# Calculated lattice parameter a and density of crystals of space group Cmmm that contain molybdenum

Using EAM calculations run in LAMMPS, the lattice parameter a and density were determined for 9 crystals of space group Cmmm that contain molybdenum. The results are shown below.

| crystal | a (Å) | density (g/cm³) |
|---|---|---|
| TaMo3 | 3.18 | 12.08 |
| ZrTaMo | 4.70 | 11.11 |
| W5Mo | 3.17 | 17.70 |
| FeMo | 3.09 | 9.18 |
| WMo2 | 4.47 | 13.16 |
| TaMo5 | 4.48 | 11.47 |
| W3Mo | 3.16 | 16.96 |
| W2Mo | 4.48 | 16.16 |
| WMo3 | 3.16 | 12.45 |

The two ends of the range in lattice parameter a are marked by ZrTaMo, with 4.70 Å, and by FeMo, with 3.09 Å. No clear relation between the density and the lattice parameter a is apparent in this table.